Calculated defect formation energy, density of states near the Fermi level and maximum atomic spin moment for iron vacancies

Below are the defect formation energy, density of states near the Fermi level and maximum atomic spin moment of 9 iron vacancies, all calculated with PBEsol in the unnamed plane-wave code.

| crystal | crystal structure | defect | defect formation energy (eV) | DOS within 0.4 eV of the Fermi level (states/eV per atom) | max. spin moment of an atom (μB) |
|---|---|---|---|---|---|
| InFe3O6 | R3 | Fe vacancy (site 2 of 3), cell of 39 atoms | 1.67 | 0.60 | 3.49 |
| NbFeF6 | Fm-3m | Fe vacancy, cell of 31 atoms | -1.50 | 0.43 | 3.48 |
| Fe4Co3Pd | Im-3m | Fe vacancy, cell of 31 atoms | 0.92 | 0.78 | 2.81 |
| Fe12PdPt3 | I4/mmm | Fe vacancy (next to 8 Fe and 4 Pt), cell of 31 atoms | 1.60 | 1.14 | 2.75 |
| Fe2Ni | Immm | Fe vacancy, cell of 26 atoms | 1.81 | 1.02 | 2.67 |
| MnFe3 | P4/mmm | Fe vacancy (next to 4 Fe and 4 Mn), cell of 31 atoms | 2.36 | 1.17 | 2.40 |
| ZrFe2 | cubic Laves | Fe vacancy, cell of 23 atoms | 2.36 | 1.02 | 1.66 |
| KFe2As2 | I4/mmm | Fe vacancy, cell of 24 atoms | 0.96 | 0.71 | 1.39 |
| Al3Fe2 | I4/mmm | Fe vacancy, cell of 24 atoms | 1.23 | 0.90 | 0.00 |

On the whole, the defect formation energy rises with the density of states near the Fermi level in this table. Compare the Fe vacancy in Fe4Co3Pd with the Fe vacancy in InFe3O6. The density of states near the Fermi level of the Fe vacancy in Fe4Co3Pd is higher (0.78 states/eV per atom against 0.60 states/eV per atom), and still its defect formation energy of 0.92 eV is lower than that of the Fe vacancy in InFe3O6, which is 1.67 eV.

The defect energies are for neutral defects, with atoms exchanged with the pure elements.